Computed longitudinal speed of sound and Young's modulus for a set of crystals of space group P2_1/m that contain oxygen

Using VASP, we computed the longitudinal speed of sound and Young's modulus of 10 crystals of space group P2_1/m that contain oxygen at the PBEsol level. The results are listed in the table.

| crystal | longitudinal speed of sound (km/s) | Young's modulus (GPa) |
|---|---|---|
| SrTeO3 | 3.99 | 59.46 |
| LuYO3 | 5.25 | 134.09 |
| NaClO3 | 3.64 | 18.57 |
| LuScO3 | 5.31 | 128.91 |
| TiSnO3 | 4.06 | 70.36 |
| ZrHfO4 | 5.98 | 205.28 |
| Mg2ZnO3 | 8.01 | 253.38 |
| MgZnCdO3 | 6.06 | 160.11 |
| Li2H4BrClO2 | 4.57 | 40.66 |
| NaHO | 4.85 | 38.65 |

In general, the Young's modulus increases with the longitudinal speed of sound, so that a higher longitudinal speed of sound mostly goes along with a higher Young's modulus. For NaHO and SrTeO3 the trend is reversed: NaHO has the higher longitudinal speed of sound of the two (4.85 km/s against 3.99 km/s), while its Young's modulus is lower (38.65 GPa against 59.46 GPa). Among the crystals considered, Mg2ZnO3 has the highest Young's modulus (253.38 GPa), whereas NaClO3 has the lowest Young's modulus (18.57 GPa).